Using MACE at the MACE-MPA-0 level, we have calculated the formation energy and maximum zone-centre phonon frequency without LO shift of 18 crystals of space group P4mm. The results are collected in the table below.

| crystal | formation energy (eV/atom) | max. phonon at Γ, no LO shift (cm⁻¹) |
|---|---|---|
| TiAlCuAg | -0.18 | 295.6 |
| Ta3V3N4 | -0.97 | 571.3 |
| FeCoNi9Pt | -0.04 | 256.2 |
| YB5C | -0.34 | 1332.2 |
| ZrPbS3 | -1.00 | 397.4 |
| KIn2PC | 0.39 | 280.4 |
| Th2SbIO2 | -2.54 | 339.5 |
| Al9AgIrRu | -0.26 | 325.6 |
| ZrSiPb2O6 | -2.25 | 857.6 |
| WSiGe | -0.14 | 394.8 |
| CoNiCu2 | 0.04 | 248.9 |
| Ba2TiSnO6 | -2.78 | 681.9 |
| IrRuSiGe | -0.32 | 351.2 |
| Ti2HgN2 | -0.87 | 519.8 |
| SrHfRu2Si2 | -0.55 | 322.2 |
| Ni3Ag3Sn2 | -0.03 | 193.4 |
| BaNb2PbO6 | -2.48 | 517.2 |
| KScTaAlO6 | -2.89 | 770.2 |

Across the table, the formation energy spans from -2.89 eV/atom in KScTaAlO6 up to 0.39 eV/atom in KIn2PC. On the whole, the data show an inverse tendency, with a lower formation energy mostly found alongside a higher maximum zone-centre phonon frequency without LO shift. Comparing YB5C with Th2SbIO2 illustrates a departure from the trend. With a maximum zone-centre phonon frequency without LO shift of 1332.2 cm⁻¹ against 339.5 cm⁻¹, YB5C might be expected to follow the pattern, yet its formation energy of -0.34 eV/atom is higher than the -2.54 eV/atom found for Th2SbIO2.